## Computed density and effective hole mass for crystals that contain phosphorus

The table below has 15 crystals that contain phosphorus in it. The columns are density and effective hole mass. None of it is measured. It all comes from r2SCAN+rVV10 runs in VASP 6.6.1.

```
crystal        structure  density (g/cm³)  hole mass (mₑ)
Al3B5P2N6           P3m1            2.229           0.113
InBSbP               R3m            5.319           0.163
Al2Ga2Sb3P          Cmm2            4.614           0.166
Ga2AsP             P-4m2            4.780           0.177
GaBAsP               R3m            4.597           0.220
LiZnP       half-Heusler            3.724           0.245
Al2GaP2N            P3m1            3.286           0.318
GaB2PN2            I-4m2            4.334           0.340
B2PN                C2/m            2.237           0.611
B4PN3               Imm2            2.237           0.788
NbFeP       half-Heusler            7.102           0.864
NiPS3               C2/m            3.346           1.005
B2PN                  Pm            2.211           1.244
ZrPCl               P3m1            3.651           1.257
Li2SbPO6             R-3            5.043           2.093
```

Compare the density with the effective hole mass. There's no clear pattern in this table.